The table below lists the volume per atom and density of 18 crystals that contain lithium, as calculated with PBEsol+D3(BJ) in GPAW.

| crystal | volume per atom (Å³) | density (g/cm³) |
|---|---|---|
| Li2AuGe (F-43m) | 13.9 | 8.44 |
| LiZnSb (half-Heusler) | 19.8 | 5.43 |
| LiGaC (half-Heusler) | 10.0 | 4.89 |
| Li2MgGeO4 (C2/m) | 8.6 | 4.21 |
| LiGaO2 (Cmmm) | 11.4 | 3.96 |
| LiAlO2 (R-3m) | 8.0 | 3.44 |
| Li2Ga (Cmcm) | 14.2 | 3.25 |
| LiAlO2 (P6_3/mmc) | 9.8 | 2.80 |
| LiF (rock salt) | 8.0 | 2.69 |
| LiAlC (half-Heusler) | 9.6 | 2.65 |
| LiAlO2 (Cmmm) | 10.4 | 2.63 |
| Na3Li5O4 (P-43m) | 10.2 | 2.27 |
| LiHF2 (R-3m) | 8.4 | 2.27 |
| LiAlSi (half-Heusler) | 16.6 | 2.06 |
| Li2S (Pnma) | 13.4 | 1.89 |
| LiAl (Fd-3m) | 15.1 | 1.86 |
| Li3N (P6_3/mmc) | 8.1 | 1.78 |
| Li2S (P6_3/mmc) | 14.8 | 1.72 |

At the upper end of the density values stands Li2AuGe, with 8.44 g/cm³. At the lower end stands Li2S (P6_3/mmc), with 1.72 g/cm³. Within this table, the density and the volume per atom show no clear relation to each other. The density follows directly from two quantities: the mean atomic mass and the volume per atom. Their ratio, with mass in u and volume in Å³, becomes a density in g/cm³ after multiplication by 1.6605.